Crystals that contain tin: Poisson's ratio and density

Listed here are 12 crystals that contain tin together with their Poisson's ratio and density, each obtained from a PBEsol calculation in CP2K 2026.2.

```
crystal    structure  Poisson's ratio  density (g/cm³)
Si2GeSnO8       Pmmm            0.250              5.4
TiSnS4          Imma            0.257              3.8
SnPb4Se5      I4/mmm            0.259              7.7
WSnO5             Cc            0.265              7.4
SiGeSn2O8       Immm            0.287              6.0
LiCo2Sn      Heusler            0.295              7.8
CaSnO3           R-3            0.297              5.0
Ti6AlSnC2      Fm-3m            0.299              5.2
ZnSnO3           R32            0.346              6.6
Ti3SnC         Pm-3m            0.372              6.1
Ni2AuSn      Heusler            0.406             12.3
SnSO           P2_13            0.417              5.6
```

Across these crystals, knowing the density says little about the Poisson's ratio. A near match in density (6.0 g/cm³ for SiGeSn2O8, 6.1 g/cm³ for Ti3SnC) does not carry over to the Poisson's ratio, which is 0.287 for SiGeSn2O8 and 0.372 for Ti3SnC.